# Table of mean nearest-neighbour distance, density and minimum direct gap for crystals that contain fluorine

For this exercise we computed the mean nearest-neighbour distance, density and minimum direct gap of 6 crystals that contain fluorine with optB86b-vdW, using VASP, and collected the results in the following table.

| crystal | structure | mean nearest-neighbour distance (Å) | density (g/cm³) | minimum direct gap (eV) |
|---|---|---|---|---|
| CsF | rock salt | 2.99 | 4.7 | 5.71 |
| RbF | rock salt | 2.81 | 3.9 | 5.81 |
| KF | rock salt | 2.66 | 2.6 | 6.23 |
| NaHF2 | R-3m | 1.44 | 2.2 | 7.18 |
| TiSnF6 | Fm-3m | 1.95 | 3.0 | 2.41 |
| K2SiF6 | Fm-3m | 1.97 | 2.8 | 7.63 |

As for the minimum direct gap, the two ends of the range are marked by K2SiF6 with 7.63 eV and by TiSnF6 with 2.41 eV. Crystals with a higher density tend to have a smaller minimum direct gap.

Not every pair follows the trend. Compare CsF and TiSnF6: the density is 4.7 g/cm³ for CsF and 3.0 g/cm³ for TiSnF6, while the minimum direct gap is 5.71 eV and 2.41 eV, so here the minimum direct gap is larger for the crystal whose density is higher. The series KF 6.23 eV, RbF 5.81 eV, CsF 5.71 eV shows what happens when one element moves down its group: the minimum direct gap falls with every step.